We calculated the volume per atom and density of 10 crystals of space group P4mm that contain silicon with PBE. The runs were done in the unnamed plane-wave code. The table below collects the results. The mean atomic mass follows from the composition. It is not an output of the calculations.

\begin{tabular}{lrrr}
\hline
crystal & volume per atom (Å³) & density (g/cm³) & mean atomic mass (u) \\
\hline
Ta2SiO3 & 12.4 & 9.81 & 73 \\
LiHf3Si & 24.5 & 7.74 & 114 \\
Si2Sn5 & 25.9 & 5.96 & 93 \\
Si3Bi2Te2 & 31.9 & 5.63 & 108 \\
Ti3NiSi4 & 14.2 & 4.60 & 39 \\
Ti2Si3 & 18.1 & 3.30 & 36 \\
Al3NiSi & 17.8 & 3.12 & 34 \\
Si3N2 & 12.1 & 3.08 & 22 \\
Si3C4 & 10.5 & 2.98 & 19 \\
ZrSi3N3 & 18.0 & 2.87 & 31 \\
\hline
\end{tabular}

A higher mean atomic mass usually goes with a larger volume per atom in this set. An exception appears for Ta2SiO3 and ZrSi3N3. Their mean atomic masses are 73 u and 31 u, so the mean atomic mass of Ta2SiO3 is higher. Their volumes per atom are 12.4 Å³ and 18.0 Å³, so the volume per atom of Ta2SiO3 is smaller. Si3Bi2Te2 has the largest volume per atom in the table, at 31.9 Å³. Si3C4 has the smallest, at 10.5 Å³.